### Computed mean nearest-neighbour distance and formation energy for crystals that contain cadmium

The table covers 13 crystals that contain cadmium. Their mean nearest-neighbour distance and formation energy were obtained from calculations with PET-OMat-S in UPET 0.3.1.

```
crystal     structure  mean nearest-neighbour distance (Å)  formation energy (eV/atom)
La2CdCu        P4/mmm                               3.2344                     -0.2374
LiCd          WC type                               2.9961                     -0.1749
CdSnSe           Cmme                               2.8848                     -0.2322
MgCd3Te4           Cm                               2.8462                     -0.5657
Mg5CdTe6         P31m                               2.8228                     -0.8112
MnCdTe2            Cm                               2.7715                     -0.2846
Cd4Te2SeS        P3m1                               2.7053                     -0.5173
Cd7HgSe8         P3m1                               2.6896                     -0.5700
Cd2TeS           P3m1                               2.6481                     -0.5091
Cd5SeS4            Cm                               2.5814                     -0.6399
MgZn2CdSe4      P-42m                               2.5344                     -0.8117
ZnCd2Se2S        Imm2                               2.4954                     -0.6524
ZnCd3S4          P3m1                               2.4893                     -0.6671
```

- LiCd has the highest formation energy in the table (-0.1749 eV/atom), and MgZn2CdSe4 has the lowest formation energy (-0.8117 eV/atom).
- Where the mean nearest-neighbour distance is larger, the formation energy is usually higher too.
- Mg5CdTe6 and Cd2TeS do not follow this: Mg5CdTe6 has the larger mean nearest-neighbour distance (2.8228 Å against 2.6481 Å), but its formation energy is lower (-0.8112 eV/atom against -0.5091 eV/atom).
- Splitting the table into the 3 crystals that contain magnesium and the rest gives mean formation energies of -0.7295 eV/atom and -0.4485 eV/atom.